Calculated maximum zone-centre phonon frequency without LO shift, minimum optical phonon frequency and volume per atom for crystals that contain gallium

We ran SevenNet-l3i5 calculations in SevenNet for 9 crystals that contain gallium. The table gives the resulting maximum zone-centre phonon frequency without LO shift, minimum optical phonon frequency and volume per atom for each of them.

```
crystal,"max. phonon at Γ, no LO shift (cm⁻¹)",min. optical phonon at Γ (cm⁻¹),volume per atom (Å³)
GaSnBr5 (Immm),162.87,-47,35.307
Ga3In2Sb5 (C2),181.34,48,32.300
AlGaIn3P5 (Cm),403.51,72,24.096
GaAlAs2 (R3m),331.91,70,23.735
Al2GaInP4 (R3m),417.19,55,22.053
Y3GaInN5 (R3m),581.72,70,13.423
Mn6GaAuC2 (P4/mmm),806.26,-35,11.966
AlGaIn2O6 (P-6m2),677.61,86,11.627
Ga2O3 (P-3m1),543.53,-40,11.161
```

Crystals with a larger volume per atom mostly have a lower maximum zone-centre phonon frequency without LO shift. Mn6GaAuC2 and Ga2O3 go against this tendency. With a volume per atom of 11.966 Å³, Mn6GaAuC2 is above Ga2O3 (11.161 Å³), while the maximum zone-centre phonon frequency without LO shift of Mn6GaAuC2, 806.26 cm⁻¹, is higher than that of Ga2O3, 543.53 cm⁻¹. GaSnBr5 has the largest volume per atom of all entries (35.307 Å³), while Ga2O3 has the smallest (11.161 Å³). Some of the phonon frequencies in the table may be negative. These are imaginary frequencies written with a minus sign, and they show that the structure is not stable as given. Whether all of these crystals can be made is not something these calculations answer. A few of them are known only on paper.